We calculated the minimum direct gap, ionisation energy and electron affinity of 11 films with (11-20) faces with r2SCAN+rVV10, using VASP 6.6.1, and collected the results in the table below. The crystal structures were relaxed beforehand with r2SCAN.

```
crystal         crystal structure             film  minimum direct gap (eV)  ionisation energy (eV)  electron affinity (eV)
SiGe2C(11-20)                P3m1            3.5 Å                      0.2                   4.593                   4.403
Ga2PN(11-20)                  R3m            7.0 Å                      1.3                   5.547                   4.254
SiGeSn(11-20)                P3m1  8.3 Å, H-capped                      1.3                   4.637                   3.356
GaBN2(11-20)                 P3m1            5.7 Å                      2.2                   5.383                   3.165
Ca3SeS2(11-20)              P-6m2           10.0 Å                      2.4                   4.628                   2.241
MgZnO2(11-20)                P3m1            9.8 Å                      2.5                   5.857                   3.322
SiSn(11-20)              wurtzite  6.3 Å, H-capped                      2.6                   5.211                   2.998
MgSiN2(11-20)                R-3m            5.7 Å                      2.7                   4.876                   2.196
AlBN2(11-20)                 P3m1            5.7 Å                      2.8                   5.306                   2.492
MgZn4S5(11-20)                R3m            7.8 Å                      3.2                   6.410                   3.198
NaCNO(11-20)                  R3m            5.2 Å                      5.0                   6.225                   1.235
```

Where the minimum direct gap is larger, the electron affinity is usually smaller. Compare MgZn4S5(11-20) and Ca3SeS2(11-20). The minimum direct gap is 3.2 eV for MgZn4S5(11-20) and 2.4 eV for Ca3SeS2(11-20), so MgZn4S5(11-20) has the larger minimum direct gap. Still, its electron affinity of 3.198 eV is larger than the 2.241 eV of Ca3SeS2(11-20). Of all entries, NaCNO(11-20) has the largest minimum direct gap (5.0 eV) and SiGe2C(11-20) the smallest minimum direct gap (0.2 eV).